The following table gives the longitudinal speed of sound and elastic constant C11 of 20 crystals of space group R-3, as calculated in UPET with PET-OMat-S.

| crystal | longitudinal speed of sound (km/s) | C11 (GPa) |
|---|---|---|
| TlMo6Te8 | 3.0 | 66 |
| FeCu5Sn6 | 3.7 | 97 |
| HfCoO3 | 5.3 | 274 |
| Li3SbSe3 | 3.5 | 46 |
| LaFe2BiO6 | 5.5 | 209 |
| HfPdO3 | 4.9 | 237 |
| W3MoO12 | 7.4 | 282 |
| ZnCdC2S6 | 4.6 | 95 |
| KSbN2O8 | 4.9 | 125 |
| Ti2AlFeO6 | 7.0 | 250 |
| HfZnO3 | 4.8 | 284 |
| Mg3FeS8 | 6.8 | 138 |
| TiZnO3 | 6.8 | 305 |
| Li8NbO6 | 7.1 | 163 |
| Y3Ag4 | 3.6 | 94 |
| NbAl10Mo | 7.3 | 187 |
| ZnNiC2O6 | 6.9 | 259 |
| Li2TaNbO6 | 6.8 | 252 |
| MgSnSe3 | 4.0 | 87 |
| TaAl10Cu | 5.5 | 131 |

In most cases, a higher elastic constant C11 goes together with a higher longitudinal speed of sound. One exception: HfZnO3 has a higher elastic constant C11 than Li8NbO6 (284 GPa against 163 GPa), while the longitudinal speed of sound of HfZnO3 is lower (4.8 km/s against 7.1 km/s). Of the crystals in the table, W3MoO12 has the highest longitudinal speed of sound, at 7.4 km/s, and TlMo6Te8 has the lowest, at 3.0 km/s.